**Elastic constant C33 and shear modulus of crystals of two elements, calculated values**

I calculated the elastic constant C33 and shear modulus of 7 crystals of two elements with PBE+D3(BJ) in GPAW 26.7.0. The results are in the table.

```
crystal,structure,C33 (GPa),shear modulus (GPa)
Ga2S3,P-3m1,45.6,22
VCl2,CdI2 type,27.0,15
CdSe,P4/nmm,28.6,14
VBr2,CdI2 type,26.5,14
VI2,CdI2 type,25.9,14
MgBr2,R-3m,23.5,11
AsI3,R-3,21.6,9
```

As a tendency, a higher elastic constant C33 goes with a higher shear modulus. Not every pair follows the tendency. CdSe has a higher elastic constant C33 than VCl2 (28.6 GPa against 27.0 GPa), yet its shear modulus of 14 GPa is lower than the 15 GPa of VCl2. The shear modulus ranges from 9 GPa for AsI3 to 22 GPa for Ga2S3.